Below are calculated values for 12 crystals of space group Immm. The table gives the minimum optical phonon frequency, mean nearest-neighbour distance and Debye temperature, computed with PET-OMat-S in UPET.

| crystal | min. optical phonon at Γ (cm⁻¹) | mean nearest-neighbour distance (Å) | elastic Debye temperature (K) |
|---|---|---|---|
| NiAg2 | 118.70 | 2.722 | 242 |
| Ni4PdSi10 | 73.36 | 2.364 | 359 |
| ReW3 | 79.40 | 2.727 | 360 |
| Ni2Pd | 145.17 | 2.542 | 375 |
| VCu2 | 140.92 | 2.477 | 382 |
| AlRu3 | 17.57 | 2.531 | 471 |
| Fe3Co | 165.69 | 2.459 | 483 |
| TiW3Si8 | 142.10 | 2.622 | 571 |
| Ga4InN5 | -223.64 | 2.125 | 575 |
| HfTi2N3 | 145.68 | 2.142 | 629 |
| Zr2TiN3 | 151.64 | 2.219 | 649 |
| ZrTi2N3 | 161.52 | 2.136 | 718 |

Crystals with a larger mean nearest-neighbour distance mostly have a lower Debye temperature. An exception to the trend: TiW3Si8 has a larger mean nearest-neighbour distance than Ni4PdSi10 (2.622 Å against 2.364 Å), but a higher Debye temperature (571 K against 359 K). The 4 crystals that contain nitrogen have a mean Debye temperature of 643 K. The others have a mean of 405 K. Of all crystals in the table, ZrTi2N3 has the highest Debye temperature and NiAg2 the lowest.

In the table of phonon frequencies, a negative value stands for an imaginary frequency. An imaginary frequency means that the structure is not stable in this form.